# Computed densities of states near the Fermi level of selected crystals that contain silicon

For 13 crystals that contain silicon, the densities of states near the Fermi level were computed with PBEsol, using GPAW 26.7.0. The results are given in the table. All structures used here were first relaxed with PBE. Unlike the other columns, the mean atomic mass follows from the chemical formula and needs no calculation.

```
crystal,mean atomic mass (u),DOS within 0.2 eV of the Fermi level (states/eV per atom)
TiVSi2 (P2_1/m),38.74,0.7
Co4SiGe (P-6m2),56.07,1.0
Ni3PtSi2Ge2 (Pm),71.57,0.3
HfNiSi2 (Pmn2_1),73.34,0.3
TiPtSi2 (Pmn2_1),74.78,0.4
CoPtSi2 (Pmc2_1),77.55,0.2
HfTaSi4 (F222),78.63,0.2
Ni3PtSi2Sn2 (Pm),83.09,0.3
SiGe3Sn4 (Pm),90.10,0.1
Ni3PtSi2Pb2 (Pm),105.22,0.4
PtSi (CsCl type),111.58,0.3
SiPb (I-4m2),117.64,0.5
SiPb (NiAs type),117.64,0.6
```

The density of states near the Fermi level ranges from 0.1 states/eV per atom for SiGe3Sn4 to 1.0 states/eV per atom for Co4SiGe. In this table there is no clear relation between the mean atomic mass and the density of states near the Fermi level.